This table holds calculated values of the ionisation energy and band gap for 6 films that contain silicon, obtained with PBE+rVV10L in VASP 6.6.1. A relaxation with PBE provides the crystal structures used here.

```
crystal         crystal structure              film  ionisation energy (eV)  band gap (eV)
ZrSiO4(001)                I4_1/a            10.6 Å                    7.40           3.96
SiC(10-10)               wurtzite  13.4 Å, H-capped                    4.95           2.58
SiGe(11-20)                  P3m1   7.9 Å, H-capped                    4.63           1.21
Si2Ge(010)                   Imm2  11.8 Å, H-capped                    4.59           0.94
Si3Ge4C(11-20)               P3m1             9.5 Å                    4.75           0.26
SnGeSiC(11-20)               P3m1             7.5 Å                    4.59           0.15
```

Crystals with a larger band gap tend to have a higher ionisation energy as well, though the relation is not strict. SiGe(11-20) and Si3Ge4C(11-20) go against this tendency: SiGe(11-20) has the larger band gap (1.21 eV against 0.26 eV), yet its ionisation energy is lower (4.63 eV against 4.75 eV).